# Table of minimum direct gaps for crystals that contain yttrium

We use VASP 6.6.1 to calculate, with LAK, the minimum direct gaps of 18 crystals that contain yttrium. The table collects the results. The calculations start from crystal structures that PBE has already relaxed. We obtain the mean atomic mass from the formula alone, not from the calculations.

| crystal | structure | mean atomic mass (u) | minimum direct gap (eV) |
|---|---|---|---|
| YTeF | P4/nmm | 78.5 | 0.98 |
| La5YO9 | R3 | 61.8 | 4.52 |
| YInN2 | P4/mmm | 57.9 | 0.21 |
| LuY3O6 | R3 | 53.8 | 5.21 |
| YScInN3 | P-3m1 | 48.5 | 1.57 |
| YGaN2 | I4_1/amd | 46.7 | 2.31 |
| YCuO2 | R-3m | 46.1 | 3.04 |
| LuYAl2O6 | P-3m1 | 41.4 | 4.91 |
| YGaO3 | R-3c | 41.3 | 4.77 |
| Y2AlN3 | P-3m1 | 41.1 | 2.15 |
| YNbO4 | P2/c | 41.0 | 4.21 |
| YNbO4 | Cmmm | 41.0 | 2.92 |
| Y2Sc4InN7 | R3m | 40.8 | 1.57 |
| La2YAl3O9 | Cmmm | 39.4 | 4.16 |
| LuYSi2O7 | C2 | 39.3 | 5.22 |
| Y2Si3N4O3 | P-42_1m | 30.5 | 4.13 |
| YAl3N4 | Pm-3m | 28.2 | 2.25 |
| YH3O3 | P6_3/m | 20.0 | 4.29 |

Knowing the minimum direct gap of a crystal in this table tells us little about its mean atomic mass. LuYSi2O7 has the largest minimum direct gap in the table, 5.22 eV, and YInN2 has the smallest minimum direct gap, 0.21 eV. If we take the 11 crystals that contain oxygen, their minimum direct gap averages 4.31 eV. The rest average 1.58 eV.